The table below lists the distance to the site's neighbours, substitution energy and change in volume per atom of 8 lead-doped crystals. All values were calculated with PBE in the unnamed plane-wave code.

```
crystal,crystal structure,defect,mean distance to neighbours (Å),substitution energy (eV),change in volume (%)
La5Sb3,P6_3/mcm,"Pb-doped, cell of 32 atoms",3.5409,1.25,0.56
Nb6AlSiC4,P-6m2,"Pb-doped, cell of 48 atoms",3.0538,1.34,1.11
GeSn,wurtzite,"Pb-doped, cell of 36 atoms",2.7571,0.50,0.56
Ni2CuSn,Amm2,"Pb-doped, cell of 32 atoms",2.7303,1.17,0.86
NaMnO2,P2/c,"Pb-doped, cell of 32 atoms",2.5023,3.60,4.39
Zr3TiN4,P4/mmm,"Pb-doped, +0.75% biaxial strain in the (001) plane, cell of 32 atoms",2.4461,7.05,1.27
TiNb3N4,Imm2,"Pb-doped, cell of 32 atoms",2.4406,7.26,3.39
LiCoO2,R-3m,"Pb-doped, +2% biaxial strain in the (0001) plane, cell of 52 atoms",2.1814,3.07,2.04
```

- When the crystals are compared, those with a larger distance to the site's neighbours usually show a smaller change in volume per atom, though there may be exceptions.
- Pb-doped NaMnO2 departs from this tendency: its distance to the site's neighbours is larger than that of Pb-doped LiCoO2 (2.5023 Å against 2.1814 Å), yet its change in volume per atom is larger (4.39 % against 2.04 %).
- With 2.4461 Å and 2.4406 Å, Pb-doped Zr3TiN4 and Pb-doped TiNb3N4 are very close in distance to the site's neighbours. Their change in volume per atom, however, is 1.27 % for Pb-doped Zr3TiN4 and 3.39 % for Pb-doped TiNb3N4.
- The largest distance to the site's neighbours is found for Pb-doped La5Sb3 and the smallest for Pb-doped LiCoO2, with values of 3.5409 Å and 2.1814 Å.

Each defect is treated as neutral, and its energy is calculated for atoms exchanged with the pure elements.